# Overview of density and lattice parameter a in crystals of space group Pmm2 that contain silicon

We ran revPBE calculations in SIESTA for 8 crystals of space group Pmm2 that contain silicon, and the table shows the resulting density and lattice parameter a. The mean atomic mass is not a calculated result. It follows directly from the formula.

| crystal | mean atomic mass (u) | density (g/cm³) | a (Å) |
|---|---|---|---|
| Zr3Ti4VSi8 | 46 | 4.7 | 3.750 |
| Zr3Ti4NbSi8 | 49 | 4.9 | 3.765 |
| Zr3Ti4MoSi8 | 49 | 5.0 | 3.748 |
| Zr3HfTi4Si8 | 54 | 5.4 | 3.798 |
| Zr3Ti4TaSi8 | 54 | 5.5 | 3.764 |
| Ti2W2Si3Ge | 78 | 8.4 | 3.092 |
| WMoSiN | 80 | 10.2 | 2.827 |
| TaWSiN | 102 | 12.5 | 2.829 |

There is a general trend in the table for the mean atomic mass to be higher where the density is higher. In the series Zr3Ti4VSi8 4.7 g/cm³, Zr3Ti4NbSi8 4.9 g/cm³, Zr3Ti4TaSi8 5.5 g/cm³, only one element changes, moving down its group, and the density rises at each step.